Each row is one of 14 crystals of three elements. The columns hold maximum zone-centre phonon frequency without LO shift and isotopically pure lattice thermal conductivity at 300 K. The values come from PET-OMAD-S calculations run in UPET.

| crystal | structure | max. phonon at Γ, no LO shift (cm⁻¹) | lattice thermal conductivity at 300 K, single isotopes (W/(m K)) |
|---|---|---|---|
| AlIn4P5 | R3m | 426.9 | 29 |
| Ga3AlAs4 | P3m1 | 357.0 | 26 |
| Mg3NF3 | Pm-3m | 590.2 | 19 |
| TiCoSb | half-Heusler | 248.5 | 19 |
| Ga5SbAs4 | Imm2 | 255.0 | 18 |
| GaAlN2 | R-3m | 665.5 | 17 |
| InAgO2 | R-3m | 593.5 | 12 |
| InPO4 | I4_1/amd | 1028.6 | 7 |
| Rb2PtC2 | P-3m1 | 1784.2 | 6 |
| SrMg2Sb2 | P-3m1 | 232.9 | 6 |
| Sr6SnO8 | Fm-3m | 469.5 | 5 |
| CsLiS | P4/nmm | 371.7 | 2 |
| CsBiTe2 | R-3m | 121.8 | 1 |
| CsLiTe | P4/nmm | 303.0 | 1 |

Knowing the isotopically pure lattice thermal conductivity at 300 K of a crystal here says little about its maximum zone-centre phonon frequency without LO shift. The 3 crystals that contain aluminium have a mean isotopically pure lattice thermal conductivity at 300 K of 24 W/(m K). The others have a mean of 9 W/(m K).